### Table of volume per atom and minimum optical phonon frequency for crystals of space group R3m

All entries in the table come from AM05 calculations in SIESTA 5.4.2 and give the volume per atom and minimum optical phonon frequency of 11 crystals of space group R3m.

```json
[
  {"crystal": "CsS3Cl", "volume per atom (Å³)": 40.639, "min. optical phonon at Γ (cm⁻¹)": -114.37},
  {"crystal": "CsSe3Cl", "volume per atom (Å³)": 43.088, "min. optical phonon at Γ (cm⁻¹)": -59.73},
  {"crystal": "ZnHgSe2", "volume per atom (Å³)": 25.681, "min. optical phonon at Γ (cm⁻¹)": 19.99},
  {"crystal": "Mg2TeSe", "volume per atom (Å³)": 30.559, "min. optical phonon at Γ (cm⁻¹)": 46.02},
  {"crystal": "MgHgS2", "volume per atom (Å³)": 24.521, "min. optical phonon at Γ (cm⁻¹)": 49.03},
  {"crystal": "CdPbSeS", "volume per atom (Å³)": 24.321, "min. optical phonon at Γ (cm⁻¹)": 67.66},
  {"crystal": "ZnSnN2", "volume per atom (Å³)": 13.762, "min. optical phonon at Γ (cm⁻¹)": 85.22},
  {"crystal": "MgSnN2", "volume per atom (Å³)": 14.471, "min. optical phonon at Γ (cm⁻¹)": 118.50},
  {"crystal": "MgGeN2", "volume per atom (Å³)": 12.266, "min. optical phonon at Γ (cm⁻¹)": 147.13},
  {"crystal": "AlInO3", "volume per atom (Å³)": 11.102, "min. optical phonon at Γ (cm⁻¹)": 177.90},
  {"crystal": "MgSiN2", "volume per atom (Å³)": 10.991, "min. optical phonon at Γ (cm⁻¹)": 193.84}
]
```

A higher minimum optical phonon frequency mostly goes with a smaller volume per atom, though not in every case. Compared with CsS3Cl, CsSe3Cl has a higher minimum optical phonon frequency (−59.73 cm⁻¹ versus −114.37 cm⁻¹) and yet a larger volume per atom (43.088 Å³ versus 40.639 Å³). Grouping the crystals by whether they contain nitrogen gives a mean volume per atom of 12.873 Å³ for the 4 that do and 28.559 Å³ for the others. Replacing one element by the next member down its group raises the volume per atom each time (MgSiN2 10.991 Å³, MgGeN2 12.266 Å³, MgSnN2 14.471 Å³). A negative frequency in the table marks an imaginary phonon mode. Where one appears, the structure is not stable in this form.